## Density of states near the Fermi level, mean nearest-neighbour distance and formation energy of crystals of space group R-3m

For 10 crystals of space group R-3m, the density of states near the Fermi level, mean nearest-neighbour distance and formation energy were calculated with PBE, using VASP. The values are given in the table below. The mean atomic mass is determined by the formula alone and does not come from the calculations.

```
crystal,DOS within 0.2 eV of the Fermi level (states/eV per atom),mean nearest-neighbour distance (Å),mean atomic mass (u),formation energy (eV/atom)
ZrSi3N4,0.2,1.991,28.9,-0.3122
Hf5C2N3,0.2,2.276,95.8,-1.5116
Hf3RuN4,0.2,2.220,86.6,-1.2194
MgCd2Ag4Sn,0.3,2.896,99.9,-0.0659
Nb3Ru2N5,0.3,2.152,55.1,-0.3665
CoAuSi4,0.4,2.357,61.4,-0.1175
FeNiSi4,0.4,2.316,37.8,-0.3661
SnPb,0.5,3.473,163.0,0.0432
ZrCu,1.1,2.836,77.4,0.1579
Co3AgW2,1.6,2.539,108.7,0.4490
```

Crystals with a larger mean nearest-neighbour distance mostly have a higher formation energy as well. An exception is found in Hf5C2N3 and ZrSi3N4: Hf5C2N3 has the larger mean nearest-neighbour distance of the two (2.276 Å against 1.991 Å), yet its formation energy is lower than that of ZrSi3N4 (-1.5116 eV/atom against -0.3122 eV/atom). The largest mean nearest-neighbour distance in the table is found for SnPb (3.473 Å), the smallest for ZrSi3N4 (1.991 Å).